Outward shift of the neighbours, defect formation energy and maximum shift of a host atom in a set of point defects in crystals that contain tellurium

The table below gives the outward shift of the neighbours, defect formation energy and maximum shift of a host atom of 10 point defects in crystals that contain tellurium. I calculated all values with PBE+D3(BJ) in VASP.

| crystal | crystal structure | defect | mean outward shift of neighbours (Å) | defect formation energy (eV) | max. shift of a host atom (Å) |
|---|---|---|---|---|---|
| TiSnTe2S2 | P3m1 | Te-on-S antisite (next to 3 Sn), cell of 24 atoms | 0.1 | 0.751 | 0.157 |
| BiSbTe2Se | R3m | Sb vacancy (next to 3 Se and 3 Te), cell of 29 atoms | 0.0 | 1.906 | 0.178 |
| BiSb3Te6 | R3m | Te-on-Sb antisite (site 2 of 3), cell of 30 atoms | 0.0 | 0.760 | 0.148 |
| Mo2TeSe3 | P-3m1 | Mo vacancy (next to 6 Se), cell of 35 atoms | 0.0 | 5.387 | 0.047 |
| BiSb5Te6Se3 | Cm | Se-on-Sb antisite (site 1 of 5), cell of 30 atoms | 0.0 | 1.007 | 0.230 |
| W2Mo2TeSe7 | P3m1 | W vacancy (site 2 of 2), cell of 35 atoms | 0.0 | 4.821 | 0.059 |
| Sb2TeSe2 | R-3m | Sb-on-Se antisite, cell of 35 atoms | 0.0 | 0.770 | 0.105 |
| BiSbTe3 | R3m | Sb-on-Bi antisite, cell of 35 atoms | −0.1 | 0.255 | 0.079 |
| Sb2Te2O | C2/m | Sb-on-Te antisite (site 2 of 2), cell of 30 atoms | −0.1 | 0.757 | 0.153 |
| Sb2Te2Se | P1 | Sb-on-Te antisite (site 4 of 4), cell of 30 atoms | −0.1 | 0.494 | 0.170 |

The maximum shift of a host atom does not follow the defect formation energy in any evident way here. Taking the 7 crystals that contain antimony as a group, I obtain a mean maximum shift of a host atom of 0.152 Å, against 0.088 Å for all other entries. I treat the defects as neutral and give their energies for exchange of atoms with the pure elements.